## Calculated density of states near the Fermi level and maximum atomic spin moment for point defects in crystals that contain vanadium

The density of states near the Fermi level and maximum atomic spin moment of 14 point defects in crystals that contain vanadium are given in the table. All of them were obtained from calculations with r2SCAN in the unnamed plane-wave code. The structures were not relaxed with the same method. That step had been done with PBEsol beforehand.

```
crystal     crystal structure                                                   defect  DOS within 0.4 eV of the Fermi level (states/eV per atom)  max. spin moment of an atom (μB)
Ta2V3Mn                  R-3m                      Mn-on-Ta antisite, cell of 24 atoms                                                       0.62                             3.456
VCr2Te4SeS                  –  V-on-Cr antisite (6-fold site), sheet, cell of 27 atoms                                                       0.54                             2.447
TaVO4                    Cmmm                                                   25% Cl                                                       0.32                             1.944
VBrO                        –                                            25% Cl, sheet                                                       0.28                             1.861
Nb4VSe8              P6_3/mmc         V-on-Nb antisite (site 2 of 2), cell of 26 atoms                                                       0.34                             1.787
NbVO4                    P2_1                O vacancy (site 3 of 4), cell of 35 atoms                                                       0.29                             1.543
Hf5VC2N4                   Cm                               Zr-doped, cell of 36 atoms                                                       0.23                             1.521
VSe2                        –                        Sb-doped, sheet, cell of 36 atoms                                                       0.37                             1.304
VClO                        –                       V vacancy, sheet, cell of 23 atoms                                                       0.41                             1.259
Nb2VWO8                  Cmm2               Nb vacancy (site 2 of 2), cell of 23 atoms                                                       0.13                             1.217
VCo2Sn                Heusler                               Bi-doped, cell of 32 atoms                                                       0.58                             1.202
VO2                  P4_2/mnm                        Li interstitial, cell of 25 atoms                                                       0.40                             1.002
Hf2TiVO8                 P2/m                       V-on-Hf antisite, cell of 24 atoms                                                       0.17                             0.869
NbVC2                   P-6m2                       Nb-on-V antisite, cell of 36 atoms                                                       0.54                             0.641
```

The maximum atomic spin moment is largest for the Mn-on-Ta antisite in Ta2V3Mn (3.456 μB) and smallest for the Nb-on-V antisite in NbVC2 (0.641 μB). There is no clear pattern linking the density of states near the Fermi level to the maximum atomic spin moment in these data.